Calculated band gap and ionisation energy of films that contain gallium

Calculations with PBE+D3(BJ), carried out in CP2K 2026.2, provide the band gap and ionisation energy of the 16 films that contain gallium listed below. The calculations were performed on structures that had been relaxed beforehand with PBE.

```
crystal	crystal structure	film	band gap (eV)	ionisation energy (eV)
CsGaS2(001)	C2/c	13.8 Å	2.63	5.2
AlGaO3(11-20)	R-3	9.9 Å	2.14	7.2
Ga2O3(100)	C2/m	18.2 Å	1.94	7.1
GaInAs2(11-20)	P3m1	4.2 Å	1.78	5.3
Al2Ga2InAs5(010)	Cm	4.1 Å	1.73	5.4
Al3Ga2SbAs4(11-20)	R3m	4.1 Å	1.71	5.3
GaN(110)	zinc blende	9.7 Å	1.43	5.7
GaIn4P5(11-20)	R3m	8.3 Å	1.33	5.4
Al2Ga3As3P2(11-20)	R3m	8.0 Å	1.15	5.2
GaIn2AsP2(010)	Imm2	8.3 Å	0.94	5.0
GaInN2(100)	Pmn2_1	6.8 Å	0.89	5.5
GaInSb2(11-20)	R3m	9.1 Å	0.64	4.6
GaInAsN(11-20)	P3m1	7.6 Å	0.53	5.1
Ga4InSb2As3(010)	Imm2	8.5 Å	0.36	4.5
Ga5Bi2Sb3(110)	–	11 Å, Bi at the surface	0.29	4.1
GaInSbAs(11-20)	R3m	6.6 Å	0.23	4.7
```

The largest band gap in the table belongs to CsGaS2(001) (2.63 eV). The smallest belongs to GaInSbAs(11-20) (0.23 eV). A tendency is apparent: where the ionisation energy is higher, the band gap is usually larger as well. This does not hold for GaN(110) and CsGaS2(001). The ionisation energy is 5.7 eV for GaN(110) and 5.2 eV for CsGaS2(001), whereas the band gap is 1.43 eV for GaN(110) and 2.63 eV for CsGaS2(001), so that the band gap of GaN(110) is smaller. CsGaS2(001) and GaInAsN(11-20) have almost equal ionisation energies, 5.2 eV and 5.1 eV. Their band gaps, however, are clearly different: 2.63 eV and 0.53 eV. For the 5 crystals in the table that contain antimony, the mean band gap amounts to 0.65 eV. The remaining crystals average 1.50 eV.